Band gap, volume per atom and density for a set of crystals of space group P-42m

Below are calculated values of band gap, volume per atom and density for 9 crystals of space group P-42m. The calculations used GFN1-xTB in tblite 0.8.0. The column of mean atomic mass comes from the formula, not from the calculations.

| crystal | band gap (eV) | volume per atom (Å³) | mean atomic mass (u) | density (g/cm³) |
|---|---|---|---|---|
| Cu2HgI4 | 2.64 | 34.03 | 119 | 5.8 |
| Ag2HgI4 | 3.24 | 38.44 | 132 | 5.7 |
| GeSnC14 | 3.37 | 7.30 | 22 | 5.1 |
| SiGe5C2 | 0.00 | 18.10 | 52 | 4.8 |
| Zr3HfS8 | 0.71 | 21.03 | 59 | 4.7 |
| Si2Ge5Sn | 0.00 | 24.42 | 67 | 4.6 |
| Si2Ge5C | 0.00 | 20.76 | 54 | 4.3 |
| Si6GeSn | 0.00 | 23.29 | 45 | 3.2 |
| Si6SnC | 0.00 | 19.72 | 37 | 3.1 |

The volume per atom ranges from 7.30 Å³ for GeSnC14 to 38.44 Å³ for Ag2HgI4. Sorting by mean atomic mass roughly sorts by volume per atom in the same direction. The match is not exact.

Si2Ge5C and Si6GeSn do not fit the tendency. The mean atomic mass is 54 u for Si2Ge5C and 45 u for Si6GeSn. The volume per atom is 20.76 Å³ for Si2Ge5C and 23.29 Å³ for Si6GeSn, so the volume per atom of Si2Ge5C is smaller. Averaged over the 4 crystals that contain carbon, the volume per atom is 16.47 Å³. Averaged over all others, it is 28.24 Å³.